### Maximum shift of a host atom, density of states near the Fermi level and outward shift of the neighbours of point defects in crystals that contain rhodium

For 8 point defects in crystals that contain rhodium, the maximum shift of a host atom, density of states near the Fermi level and outward shift of the neighbours were calculated with PBEsol, using the unnamed plane-wave code, and the results are collected in the following table.

| crystal | crystal structure | defect | max. shift of a host atom (Å) | DOS within 0.4 eV of the Fermi level (states/eV per atom) | mean outward shift of neighbours (Å) |
|---|---|---|---|---|---|
| CoRh | WC type | Rh-on-Co antisite, +2% biaxial strain in the (0001) plane, cell of 36 atoms | 0.03 | 1.272 | 0.0 |
| RhMo | R-3m | Rh-on-Mo antisite, −1% biaxial strain in the (0001) plane, cell of 32 atoms | 0.03 | 0.960 | 0.0 |
| Cu6RhIr | P-6m2 | Rh-on-Cu antisite (site 1 of 2), cell of 24 atoms | 0.04 | 0.902 | 0.0 |
| ThAlRh | P-62m | Rh vacancy (next to 6 Al and 3 Th), cell of 26 atoms | 0.07 | 0.703 | 0.0 |
| RhGe | Pnma | Rh-on-Ge antisite, cell of 32 atoms | 0.17 | 0.531 | 0.0 |
| Al10Ni3Rh2 | P4/mmm | Ni-on-Al antisite (next to 6 Al and 4 Ni), cell of 30 atoms | 0.19 | 0.449 | 0.0 |
| CuRh2Se4 | spinel | Se vacancy, cell of 27 atoms | 0.47 | 0.427 | 0.1 |
| NiRhAs | P4/nmm | Rh vacancy, cell of 23 atoms | 0.14 | 0.349 | 0.0 |

As a rule, though with some exceptions, the crystals with a higher density of states near the Fermi level are those with a smaller maximum shift of a host atom. The Ni-on-Al antisite in Al10Ni3Rh2 departs from this tendency. Its density of states near the Fermi level is higher than that of the Rh vacancy in NiRhAs (0.449 states/eV per atom against 0.349 states/eV per atom), yet its maximum shift of a host atom is larger (0.19 Å against 0.14 Å).